## Survey of crystals of the Cu3Au type with respect to net spin moments per atom

The table below lists the net spin moments per atom of 13 crystals of the Cu3Au type, calculated with LDA in PySCF. The crystal structures used in these calculations had previously been relaxed with PBEsol. The mean atomic mass requires no calculation of the crystal, as it is fixed by the chemical formula.

| crystal | mean atomic mass (u) | net moment per atom (μB) |
|---|---|---|
| GdRu3 | 115.1 | 1.6 |
| FeCo3 | 58.2 | 1.9 |
| Fe3Pt | 90.7 | 2.1 |
| GdIr3 | 183.5 | 1.8 |
| FeNi3 | 58.0 | 1.2 |
| Ni3Pt | 92.8 | 0.6 |
| GdSn3 | 128.3 | 1.8 |
| CoNi3 | 58.8 | 0.9 |
| EuSi3 | 59.1 | 0.0 |
| GdPt3 | 185.6 | 1.8 |
| Mn3Pt | 90.0 | 0.4 |
| EuSn3 | 127.0 | 0.0 |
| Fe3Ge | 60.0 | 1.6 |

With a mean atomic mass of 58.2 u, FeCo3 is close to CoNi3 (58.8 u). Their net spin moments per atom, however, are clearly different: 1.9 μB for FeCo3 and 0.9 μB for CoNi3. The mean atomic mass and the net spin moment per atom do not appear to be related in any systematic way here. The mean net spin moment per atom is 1.8 μB for the 4 crystals that contain gadolinium and 1.0 μB for all other crystals in the table.